## Calculated density, elastic constant C33 and elastic constant C13 of crystals that contain aluminium

Calculations were carried out with SevenNet 0.13.0 at the SevenNet-l3i5 level for 13 crystals that contain aluminium. The density, elastic constant C33 and elastic constant C13 obtained are listed below. The mean atomic mass is not a result of the calculations but follows directly from the chemical formula.

```
crystal              density (g/cm³)  mean atomic mass (u)  C33 (GPa)  C13 (GPa)
Al5As3P2 (R3m)                  3.14                 42.16      134.5         42
AlIn3O6 (R3)                    6.49                 46.74      227.6        100
Al3As2P (P3m1)                  3.22                 43.63      133.4         42
Al3Cu3Pt2 (P-6m2)               9.12                 82.72      246.0         79
Y3Al4GaO12 (R3)                 5.11                 31.82      216.3         78
Mg3AlInO6 (R3m)                 3.97                 28.25      223.2         86
AlGaAg2O4 (P-3m1)               6.54                 47.06      407.3         74
Ti2Al8NiCu (P4/mmm)             3.38                 36.15      203.0         74
TiAl2Ni (P3m1)                  4.47                 40.13      222.4        112
Al4Co3Pt (P4/mmm)               8.07                 59.98      234.2        161
Na2AlBSe4 (I-4)                 3.45                 49.96       33.6         30
La2AlRuO6 (R-3)                 6.96                 50.19      222.0        132
Ti5AlSiC3 (R3m)                 4.25                 33.04      285.2         95
```

Crystals with a higher elastic constant C13 tend to have a higher density as well. Not every pair fits. For TiAl2Ni the elastic constant C13 is 112 GPa and the density is 4.47 g/cm³. For Al3Cu3Pt2 they are 79 GPa and 9.12 g/cm³. The density of TiAl2Ni is lower, although its elastic constant C13 is higher. For Ti5AlSiC3 relative to AlGaAg2O4, too, the tendency is not observed. With 95 GPa against 74 GPa, the elastic constant C13 of Ti5AlSiC3 is higher, whereas its density of 4.25 g/cm³ is lower than the value of 6.54 g/cm³ found for AlGaAg2O4. The elastic constant C13 ranges from 30 GPa for Na2AlBSe4 to 161 GPa for Al4Co3Pt.